Below are ionisation energy and minimum direct gap of 13 sheets that contain iodine. All values come from rev-vdW-DF2 calculations run in VASP.

```json
[
  {"crystal": "Sn2SbS2I3", "form": "single layer", "ionisation energy (eV)": 5.655, "minimum direct gap (eV)": 1.2},
  {"crystal": "InI", "form": "3 layers", "ionisation energy (eV)": 4.906, "minimum direct gap (eV)": 1.5},
  {"crystal": "MgZnI4", "form": "single layer", "ionisation energy (eV)": 6.401, "minimum direct gap (eV)": 2.3},
  {"crystal": "PbIF", "form": "single layer", "ionisation energy (eV)": 6.676, "minimum direct gap (eV)": 2.7},
  {"crystal": "ZrI2", "form": "single layer", "ionisation energy (eV)": 4.360, "minimum direct gap (eV)": 0.6},
  {"crystal": "GeSnPI", "form": "single layer", "ionisation energy (eV)": 5.415, "minimum direct gap (eV)": 1.1},
  {"crystal": "BiSbS2I2", "form": "2 layers", "ionisation energy (eV)": 5.763, "minimum direct gap (eV)": 1.5},
  {"crystal": "Mg3ICl5", "form": "2 layers", "ionisation energy (eV)": 7.297, "minimum direct gap (eV)": 4.7},
  {"crystal": "TlAuI4", "form": "2 layers", "ionisation energy (eV)": 5.962, "minimum direct gap (eV)": 0.4},
  {"crystal": "La2GeI2", "form": "2 layers", "ionisation energy (eV)": 5.006, "minimum direct gap (eV)": 0.4},
  {"crystal": "TlI", "form": "3 layers", "ionisation energy (eV)": 5.257, "minimum direct gap (eV)": 2.2},
  {"crystal": "Ge2IN", "form": "single layer", "ionisation energy (eV)": 5.281, "minimum direct gap (eV)": 1.0},
  {"crystal": "GeI2", "form": "2 layers", "ionisation energy (eV)": 5.992, "minimum direct gap (eV)": 2.2}
]
```

Crystals with a larger minimum direct gap mostly have a higher ionisation energy. The comparison between InI and TlAuI4 breaks the pattern. The minimum direct gap is 1.5 eV for InI and 0.4 eV for TlAuI4, but the ionisation energy of InI, 4.906 eV, is lower than the 5.962 eV found for TlAuI4. Of all entries, Mg3ICl5 has the highest ionisation energy at 7.297 eV, while ZrI2 has the lowest at 4.360 eV.